In this example we consider 9 films with (010) faces. For each of them the mean nearest-neighbour distance and surface energy were calculated at the MEAM level using LAMMPS 22 Jul 2025, and the results are collected in the following table.

\begin{tabular}{lrrrr}
\hline
crystal & crystal structure & film & mean nearest-neighbour distance (Å) & surface energy (J/m²) \\
\hline
Fe5Ni(010) & Cmmm & 6.0 Å & 2.453 & 2.33 \\
FeNi(010) & Cmmm & 21.5 Å & 2.491 & 2.09 \\
MnFe2Co(010) & Imm2 & 4.0 Å & 2.456 & 2.05 \\
Ni3Pd(010) & P2\_1/m & 5.4 Å & 2.495 & 1.85 \\
Fe3Pd(010) & Cmmm & 8.4 Å & 2.498 & 1.61 \\
Al3CoNi2(010) & P2\_1/m & 6.0 Å & 2.437 & 1.49 \\
TiAl4Ni(010) & Amm2 & 5.9 Å & 2.646 & 1.45 \\
Cu5Pt(010) & Cmmm & 10.8 Å & 2.554 & 1.27 \\
MgAl5(010) & C2/m & 4.4 Å & 2.757 & 0.75 \\
\hline
\end{tabular}

There is a general tendency for the mean nearest-neighbour distance to be smaller where the surface energy is higher. The trend does not hold for FeNi(010) and Al3CoNi2(010). Although the surface energy of FeNi(010) is higher (2.09 J/m² compared with 1.49 J/m²), its mean nearest-neighbour distance of 2.491 Å is larger than the 2.437 Å of Al3CoNi2(010). The 4 crystals that contain iron have a mean surface energy of 2.02 J/m², while the others have a mean of 1.36 J/m². Of the crystals in the table, Fe5Ni(010) has the highest surface energy, 2.33 J/m², and MgAl5(010) has the lowest, 0.75 J/m².